### Survey of sheets that contain iodine with respect to energy above the bulk, layer spacing and band gap

Listed below are 8 sheets that contain iodine together with their energy above the bulk, layer spacing and band gap. Each value is the result of a rev-vdW-DF2 calculation performed in VASP.

| crystal | energy above the bulk (J/m²) | layer spacing (Å) | band gap (eV) |
|---|---|---|---|
| FeCoPI | 0.62 | 5.352 | 0.0 |
| MnNiI2Cl2 | 0.25 | 6.224 | 0.0 |
| LiFeI4 | 0.26 | 6.652 | 0.0 |
| FeI2 | 0.25 | 6.730 | 0.0 |
| Sn2SbS2I3 | 0.36 | 7.332 | 1.0 |
| ZrI2 | 0.25 | 7.484 | 0.3 |
| CaSnI2F2 | 0.28 | 9.090 | 1.5 |
| PbIF | 0.25 | 9.126 | 2.0 |

Averaged over the 3 crystals that contain iron, the band gap is 0.0 eV. For the others, the average is 1.0 eV. There is a general tendency for the layer spacing to be larger in crystals with a larger band gap. Not every pair follows the trend, however. Sn2SbS2I3 has a larger band gap than ZrI2, with 1.0 eV compared with 0.3 eV, but its layer spacing of 7.332 Å is smaller than the 7.484 Å of ZrI2.